Here, 14 crystals with the bcc structure are listed with their density of states near the Fermi level and volume per atom. Each value was computed with rSCAN in GPAW 26.7.0.

| crystal | DOS within 0.2 eV of the Fermi level (states/eV per atom) | volume per atom (Å³) |
|---|---|---|
| La | 2.765 | 38.350 |
| Ti | 2.184 | 17.064 |
| Ru | 1.849 | 13.926 |
| V | 1.681 | 13.313 |
| Nb | 1.456 | 17.876 |
| Ta | 1.264 | 18.076 |
| Sb | 0.595 | 26.880 |
| Mo | 0.587 | 15.609 |
| Sn | 0.555 | 26.824 |
| Li | 0.445 | 21.258 |
| In | 0.443 | 26.509 |
| W | 0.396 | 15.928 |
| Au | 0.273 | 17.802 |
| Ag | 0.272 | 17.410 |

Of all crystals in the table, La has the largest volume per atom, at 38.350 Å³. V has the smallest volume per atom, at 13.313 Å³. The density of states near the Fermi level does not show a clear connection to the volume per atom here. Sb and Mo have nearly the same density of states near the Fermi level, 0.595 states/eV per atom and 0.587 states/eV per atom. Their volume per atom, however, is clearly different: 26.880 Å³ against 15.609 Å³.